## Calculated band gaps of crystals of four elements

Calculated with G0W0@PBE in VASP 6.6.1, the band gaps of 14 crystals of four elements are summarized in the following table. Prior to these calculations, all structures were relaxed with PBEsol. The column of mean atomic masses follows from the composition alone and required no calculation.

```
crystal             band gap (eV)  mean atomic mass (u)
VTl3Se2S2 (Fmm2)            2.360                110.77
MgGaSe2I (P2/m)             1.291                 75.77
K4HgAsP (R3m)               1.713                 66.13
Al5InSb2As4 (Pmm2)          1.264                 66.08
SrLiIn3P4 (P-43m)           0.850                 62.55
Ba2ZrTiO6 (Fm-3m)           3.796                 50.97
K2LiBiCl6 (P4/mmm)          2.696                 50.68
AlGaIn2N4 (P-42m)           1.455                 47.80
ZrTiCd2O6 (R3)              3.551                 45.99
YAlInN3 (P2_1)              3.053                 45.45
Rb2KTaO8 (I-42m)            6.208                 43.25
SrZrAl2O6 (I-42m)           4.477                 32.88
ZrSi2GeO8 (C2/m)            5.026                 29.00
KCNO (R3m)                  7.500                 20.28
```

Of all entries, KCNO has the largest band gap (7.500 eV) and SrLiIn3P4 the smallest (0.850 eV). There is a clear tendency for the mean atomic mass to be lower in crystals whose band gap is larger. For VTl3Se2S2 and SrLiIn3P4, the trend does not hold: the band gap is 2.360 eV for VTl3Se2S2 and 0.850 eV for SrLiIn3P4, whereas the mean atomic mass is 110.77 u and 62.55 u, respectively, so the mean atomic mass of VTl3Se2S2 is higher. Separating the 6 crystals that contain oxygen from the rest gives mean band gaps of 5.093 eV and 1.835 eV, respectively.